Collected below are the defect formation energy and maximum gap near the Fermi level of 16 oxygen interstitials, obtained from PBE calculations carried out with VASP.

```json
[
  {"crystal": "Al3InO6", "crystal structure": "R3", "defect": "O interstitial, cell of 41 atoms", "defect formation energy (eV)": 2.599, "max. gap near the Fermi level (eV)": 2.992},
  {"crystal": "Al2O3", "crystal structure": "C2/m", "defect": "O interstitial, cell of 61 atoms", "defect formation energy (eV)": 2.339, "max. gap near the Fermi level (eV)": 3.826},
  {"crystal": "Si2GeO6", "crystal structure": "C2", "defect": "O interstitial, cell of 37 atoms", "defect formation energy (eV)": 1.942, "max. gap near the Fermi level (eV)": 3.774},
  {"crystal": "SiO2", "crystal structure": "P4_12_12", "defect": "O interstitial, cell of 25 atoms", "defect formation energy (eV)": 1.880, "max. gap near the Fermi level (eV)": 4.362},
  {"crystal": "LiTaO3", "crystal structure": "R3c", "defect": "O interstitial, cell of 41 atoms", "defect formation energy (eV)": 1.809, "max. gap near the Fermi level (eV)": 3.163},
  {"crystal": "LiCoO2", "crystal structure": "R-3m", "defect": "O interstitial, +2% biaxial strain in the (0001) plane, cell of 29 atoms", "defect formation energy (eV)": 1.540, "max. gap near the Fermi level (eV)": 0.944},
  {"crystal": "Si5GeN8", "crystal structure": "Pm", "defect": "O interstitial, cell of 29 atoms", "defect formation energy (eV)": 1.535, "max. gap near the Fermi level (eV)": 3.761},
  {"crystal": "Y2TaNbO8", "crystal structure": "C2", "defect": "O interstitial, cell of 25 atoms", "defect formation energy (eV)": 1.521, "max. gap near the Fermi level (eV)": 3.302},
  {"crystal": "ZrHfSi2O8", "crystal structure": "Pm", "defect": "O interstitial, cell of 25 atoms", "defect formation energy (eV)": 1.497, "max. gap near the Fermi level (eV)": 3.861},
  {"crystal": "SrTi2PbO6", "crystal structure": "Pmm2", "defect": "O interstitial, cell of 31 atoms", "defect formation energy (eV)": 1.141, "max. gap near the Fermi level (eV)": 2.202},
  {"crystal": "ZrTi3O8", "crystal structure": "Cm", "defect": "O interstitial, cell of 49 atoms", "defect formation energy (eV)": 1.074, "max. gap near the Fermi level (eV)": 2.334},
  {"crystal": "AlGaIn2N4", "crystal structure": "I-4", "defect": "O interstitial, cell of 33 atoms", "defect formation energy (eV)": 0.895, "max. gap near the Fermi level (eV)": 0.668},
  {"crystal": "CdTe", "crystal structure": "zinc blende", "defect": "O interstitial, cell of 33 atoms", "defect formation energy (eV)": -0.131, "max. gap near the Fermi level (eV)": 0.617},
  {"crystal": "Ba2TaBiO6", "crystal structure": "Pmm2", "defect": "O interstitial, cell of 31 atoms", "defect formation energy (eV)": -0.897, "max. gap near the Fermi level (eV)": 1.399},
  {"crystal": "GaAlP2", "crystal structure": "R3m", "defect": "O interstitial, cell of 29 atoms", "defect formation energy (eV)": -1.933, "max. gap near the Fermi level (eV)": 1.547},
  {"crystal": "Si11Ge", "crystal structure": "Pmm2", "defect": "O interstitial, cell of 25 atoms", "defect formation energy (eV)": -2.647, "max. gap near the Fermi level (eV)": 0.616}
]
```

The largest maximum gap near the Fermi level in the table, 4.362 eV, belongs to the O interstitial in SiO2, whereas the O interstitial in Si11Ge has the smallest, 0.616 eV. The table shows a general tendency for the defect formation energy to rise with the maximum gap near the Fermi level, even if individual crystals depart from it. Counter to this trend, the maximum gap near the Fermi level of the O interstitial in ZrHfSi2O8 (3.861 eV) is larger than that of the O interstitial in Al3InO6 (2.992 eV), and yet the defect formation energy of the O interstitial in ZrHfSi2O8 (1.497 eV) is lower than that of the O interstitial in Al3InO6 (2.599 eV). Despite an almost equal maximum gap near the Fermi level, 0.617 eV for the O interstitial in CdTe and 0.616 eV for the O interstitial in Si11Ge, the two crystals show a distinctly different defect formation energy: -0.131 eV and -2.647 eV, respectively. Each defect is taken as neutral, and its energy is stated for atoms exchanged with the pure elements.